This entry covers 13 crystals that contain oxygen. Their net spin moments per atom were calculated with PBEsol, using the unnamed code. The mean atomic mass needs no calculation. The formula fixes it.

\begin{tabular}{lrrr}
\hline
crystal & structure & net moment per atom (μB) & mean atomic mass (u) \\
\hline
Mn2P2O7 & C2/m & 0.91 & 26 \\
Ti5V3O16 & P1 & 0.12 & 27 \\
TiFeCoO5 & Amm2 & 0.00 & 30 \\
VNiO3 & R-3 & 0.20 & 32 \\
Na2Cu2MoO6 & C2/m & 0.00 & 33 \\
HfTi2VO8 & Cmm2 & 0.08 & 38 \\
VSnO4 & P-42\_1m & 0.17 & 39 \\
NiCu3O4 & Fmmm & 0.08 & 39 \\
TiNbRu2O8 & Cmmm & 0.15 & 39 \\
HfTi2MoO8 & Cmm2 & 0.17 & 42 \\
Ba2VCrO6 & P4/mmm & 0.19 & 47 \\
VPbO3 & P4mm & 0.20 & 61 \\
Ba2VBiO6 & Pm & 0.04 & 63 \\
\hline
\end{tabular}

These data show no clear trend of mean atomic mass with net spin moment per atom. Calculations of this kind do not show whether all of these crystals can be made. Some exist only on paper.